**Ionisation energy and minimum direct gap of films that contain titanium**

Below are 6 films that contain titanium. For each, ionisation energy and minimum direct gap were computed with HISS in the unnamed plane-wave code. All crystal structures had been relaxed with HSE06 before these calculations.

```
crystal	crystal structure	film	ionisation energy (eV)	minimum direct gap (eV)
TiZnO3(10-11)	R-3	4.2 Å	7.80	5.68
BaTiS4(001)	C2/c	5.6 Å	6.06	3.03
TiO2(110)	Pbcn	7.0 Å	9.28	5.43
Ti3Pb2O8(110)	C2/m	10.6 Å	6.64	4.70
Sr2TiO4(100)	I4/mmm	5.8 Å	5.14	4.19
MgTiO3(11-20)	R3c	7.6 Å	8.70	5.63
```

Crystals with a higher ionisation energy tend to have a larger minimum direct gap. Compare TiO2(110) with TiZnO3(10-11). The ionisation energy is 9.28 eV for TiO2(110) and 7.80 eV for TiZnO3(10-11). The minimum direct gap is 5.43 eV and 5.68 eV. So TiO2(110) has the higher ionisation energy and yet the smaller minimum direct gap. No crystal in the table exceeds TiO2(110) in ionisation energy, at 9.28 eV. None falls below Sr2TiO4(100), at 5.14 eV.